Crystals that contain germanium: Debye temperature and volume per atom

For 6 crystals that contain germanium, the Debye temperature and volume per atom were calculated with r2SCAN using VASP 6.6.1, and the results are given below.

```
crystal	elastic Debye temperature (K)	volume per atom (Å³)
Si3Ge2C (Cmc2_1)	606	16.758
Mg2Ge (P4/nmm)	385	20.215
Si5Ge (P3m1)	583	20.500
Si6GeSn (Cm)	493	21.940
Ga4SiGeSe2 (I-4)	320	23.447
CdGeAs2 (I-42d)	268	25.310
```

CdGeAs2 has the largest volume per atom in the table, 25.310 Å³, and Si3Ge2C has the smallest, 16.758 Å³. The volume per atom and the Debye temperature tend to move in opposite directions: a larger volume per atom usually goes with a lower Debye temperature. An exception is Si5Ge, whose volume per atom of 20.500 Å³ is larger than that of Mg2Ge (20.215 Å³), while its Debye temperature, 583 K, is higher than that of Mg2Ge, 385 K. The volume per atom is almost equal for Mg2Ge and Si5Ge, at 20.215 Å³ and 20.500 Å³, while the Debye temperature differs clearly, at 385 K and 583 K.